## Computed density and mean nearest-neighbour distance of crystals of space group P-4m2

We calculated density and mean nearest-neighbour distance for 9 crystals of space group P-4m2 with PBEsol+D3 in GPAW, and the results are collected in the table below. Mean atomic mass is listed for reference only. It comes from the formula, not from the calculations.

\begin{tabular}{lrrr}
\hline
crystal & mean atomic mass (u) & density (g/cm³) & mean nearest-neighbour distance (Å) \\
\hline
Hg2TeS & 140.21 & 8.071 & 2.61 \\
GeC3 & 27.17 & 5.298 & 1.71 \\
Ga2PN & 46.11 & 4.902 & 2.11 \\
SiGeC6 & 21.60 & 4.370 & 1.70 \\
In2BiP & 117.40 & 6.435 & 2.65 \\
Ga2SbP & 73.05 & 5.066 & 2.46 \\
GaBN2 & 27.14 & 5.303 & 1.71 \\
SiC3 & 16.03 & 3.369 & 1.68 \\
MgCdS2 & 50.21 & 3.628 & 2.44 \\
\hline
\end{tabular}

In most cases a higher mean atomic mass goes along with a larger mean nearest-neighbour distance. Hg2TeS goes against this: its mean atomic mass is higher than that of In2BiP (140.21 u against 117.40 u), yet its mean nearest-neighbour distance is smaller (2.61 Å against 2.65 Å). The largest mean nearest-neighbour distance in the table belongs to In2BiP, at 2.65 Å, and the smallest to SiC3, at 1.68 Å.